For each of 11 crystals of space group I4mm that contain oxygen, the formation energy and effective electron mass were calculated with PBEsol, using CP2K 2026.2, and are entered in the table.

```json
[
  {"crystal": "TaNbO5", "formation energy (eV/atom)": -2.68, "electron mass (mₑ)": 0.370},
  {"crystal": "TiWO5", "formation energy (eV/atom)": -2.44, "electron mass (mₑ)": 0.369},
  {"crystal": "HfSnPb2O6", "formation energy (eV/atom)": -2.03, "electron mass (mₑ)": 0.291},
  {"crystal": "ZrTiGe2O6", "formation energy (eV/atom)": -2.30, "electron mass (mₑ)": 0.427},
  {"crystal": "YMgGaO4", "formation energy (eV/atom)": -2.50, "electron mass (mₑ)": 0.332},
  {"crystal": "SrLi2TaNbO7", "formation energy (eV/atom)": -2.84, "electron mass (mₑ)": 0.415},
  {"crystal": "ZrHfPb2O6", "formation energy (eV/atom)": -2.62, "electron mass (mₑ)": 0.287},
  {"crystal": "TiSnPb2O6", "formation energy (eV/atom)": -1.86, "electron mass (mₑ)": 0.316},
  {"crystal": "TaSbO5", "formation energy (eV/atom)": -1.78, "electron mass (mₑ)": 0.862},
  {"crystal": "BaSrTi2O6", "formation energy (eV/atom)": -3.24, "electron mass (mₑ)": 0.560},
  {"crystal": "KLaTiO4", "formation energy (eV/atom)": -2.98, "electron mass (mₑ)": 0.680}
]
```

The formation energy does not follow the effective electron mass in any obvious way across these crystals.